# Minimum optical phonon frequency, elastic constant C12 and transverse speed of sound for a set of crystals that contain germanium

The table lists the minimum optical phonon frequency, elastic constant C12 and transverse speed of sound of 9 crystals that contain germanium, calculated with SevenNet-0 in SevenNet.

```
crystal        structure  min. optical phonon at Γ (cm⁻¹)  C12 (GPa)  transverse speed of sound (km/s)
Pd3GePb2            R-3m                            -34.8       68.5                               1.1
Ge5SnPb4           I-4m2                             22.8       34.9                               1.2
Zn2GeSnAs4           I-4                             64.0       45.0                               1.7
ThRu2Ge2          I4/mmm                             32.0      112.4                               1.7
Ba3GeO             Pm-3m                             28.1       25.5                               1.8
SiGe3              P-4m2                             55.6       40.7                               2.3
CaMgGe      half-Heusler                            180.5       20.4                               2.7
MgHfCdGeO6            R3                             86.3      126.8                               3.3
Hf2SiGeO8            I-4                            119.3      182.1                               3.4
```

A higher minimum optical phonon frequency generally goes with a higher transverse speed of sound, although not in every case. The tendency does not hold for Zn2GeSnAs4 and Ba3GeO. Although Zn2GeSnAs4 has a higher minimum optical phonon frequency, 64.0 cm⁻¹ compared with 28.1 cm⁻¹, its transverse speed of sound of 1.7 km/s is lower than the 1.8 km/s of Ba3GeO. A negative value in the phonon table stands for an imaginary frequency. Such a mode signals that this form of the structure is not stable.